Mean nearest-neighbour distance and density of crystals of space group P3m1, as calculated

What you see in the table are the mean nearest-neighbour distance and density of 16 crystals of space group P3m1, calculated with EAM using LAMMPS. Keep in mind that the mean atomic mass comes from the formula, not from the calculations.

```
crystal     mean nearest-neighbour distance (Å)  mean atomic mass (u)  density (g/cm³)
Fe3CoNi2                                 2.4478                 57.31            8.282
Fe2Co3Ni                                 2.5105                 57.86            8.522
Fe2Co7Ni                                 2.5030                 58.29            8.679
Fe2NiCu                                  2.5306                 58.48            8.320
FeCo6Ni5                                 2.4995                 58.58            8.764
Co5Ni2Cu                                 2.5018                 59.45            8.831
AlCoAg                                   2.6828                 64.59            7.183
CoNiAg                                   2.5469                 75.17            9.312
AlCuAg2                                  2.7401                 76.57            8.033
FeNi4Pt                                  2.4899                 80.95           11.597
CoNi2Cu2Pt                               2.5127                 83.08           11.691
TaAl                                     2.8609                103.97            9.835
NiCuPt                                   2.5259                105.77           14.345
CoCuPt                                   2.5448                105.85           14.146
Zr2Ta                                    2.9510                121.13            9.502
CoCu2Pt3                                 2.5816                128.54           16.310
```

As a rough pattern, crystals with a higher mean atomic mass also tend to have a higher density, though not every pair follows it. AlCoAg and Fe2Co3Ni go against the trend. AlCoAg has the higher mean atomic mass of the two (64.59 u versus 57.86 u), but its density of 7.183 g/cm³ is lower than the 8.522 g/cm³ we get for Fe2Co3Ni. Here AlCoAg has heavier atoms than Fe2Co3Ni and is still less dense. The explanation is the volume: each atom of AlCoAg takes 14.932 Å³, each atom of Fe2Co3Ni only 11.275 Å³. Density is mean atomic mass divided by volume per atom, so nothing else is needed. The 5 crystals that contain platinum have a mean density of 13.618 g/cm³. For the rest, the mean is 8.660 g/cm³.